# Calculated in-plane Young's modulus and mean nearest-neighbour distance for sheets that contain selenium

We use SevenNet to calculate, with SevenNet-l3i5, the in-plane Young's modulus and mean nearest-neighbour distance of 6 sheets that contain selenium. The table collects the results.

| crystal | in-plane Young's modulus (N/m) | mean nearest-neighbour distance (Å) |
|---|---|---|
| VSe2 | 42.92 | 2.50 |
| GeSe | 20.75 | 2.51 |
| ZrHf2Se4S2 | 54.57 | 2.61 |
| HfSe2 | 53.07 | 2.69 |
| HfTeSe | 45.44 | 2.75 |
| PbSe | 38.93 | 2.83 |

We see no clear link between the in-plane Young's modulus and the mean nearest-neighbour distance here. PbSe has the largest mean nearest-neighbour distance in the table, 2.83 Å, and VSe2 has the smallest mean nearest-neighbour distance, 2.50 Å.